Films that contain silicon: calculated density of states near the Fermi level, surface energy, mean nearest-neighbour distance and work function

This table collects our LDA results for the density of states near the Fermi level, surface energy, mean nearest-neighbour distance and work function of 16 films that contain silicon. We run all calculations in CP2K 2026.2.

```
crystal          crystal structure    film  DOS within 0.2 eV of the Fermi level (states/eV per atom)  surface energy (J/m²)  mean nearest-neighbour distance (Å)  work function (eV)
SiC(10-10)               NiAs type   7.4 Å                                                        0.4                   3.57                                1.960                 6.2
NiSi2(111)                fluorite   6.3 Å                                                        0.4                   1.37                                2.285                 4.6
TiNiSi2(100)                Pmn2_1   9.5 Å                                                        0.5                   1.76                                2.355                 4.5
ZrNiSi2(010)                Pmn2_1  11.3 Å                                                        0.5                   2.43                                2.395                 3.7
Co3Ni2Si10(001)               C2/m   8.0 Å                                                        0.5                   2.22                                2.267                 5.2
ZrTiSi2(100)                Pmn2_1   5.6 Å                                                        0.5                   2.20                                2.464                 4.1
SiGe2Pb(11-20)                P3m1   6.3 Å                                                        0.5                   0.90                                2.456                 4.9
CoNiSi4(110)              I4_1/amd   5.7 Å                                                        0.6                   1.99                                2.271                 5.1
CoNi3Si2(010)               P2_1/m   7.3 Å                                                        0.7                   2.73                                2.256                 5.1
TiSi2(100)                    Fddd   5.9 Å                                                        0.7                   2.49                                2.429                 3.9
TiSi(010)                     Cmmm  10.3 Å                                                        0.7                   1.51                                2.597                 3.9
Ti2SiGe(100)                  C2/m   8.7 Å                                                        0.7                   1.36                                2.583                 3.9
ZrCo2Si2(100)               I4/mmm   3.7 Å                                                        0.9                   2.82                                2.286                 4.9
TiCoSi(100)                   Pnma  12.1 Å                                                        0.9                   3.13                                2.306                 4.9
LaNi2Si(11-20)                R-3m   6.0 Å                                                        1.0                   1.78                                2.402                 3.8
Zr3Si2(100)                 P4/mbm   3.6 Å                                                        1.2                   2.62                                2.622                 4.0
```

Zr3Si2(100) has the largest mean nearest-neighbour distance in the table, 2.622 Å, and SiC(10-10) has the smallest mean nearest-neighbour distance, 1.960 Å. Sorting the rows by work function shows that the mean nearest-neighbour distance mostly drops along the way, so a larger work function tends to mean a smaller mean nearest-neighbour distance. Zr3Si2(100) and ZrNiSi2(010) go against this tendency: Zr3Si2(100) has the larger work function (4.0 eV against 3.7 eV), yet its mean nearest-neighbour distance is larger, 2.622 Å against 2.395 Å. A second exception involves ZrTiSi2(100) and LaNi2Si(11-20): ZrTiSi2(100) has the larger work function (4.1 eV against 3.8 eV), yet its mean nearest-neighbour distance is larger than that of LaNi2Si(11-20) (2.464 Å against 2.402 Å).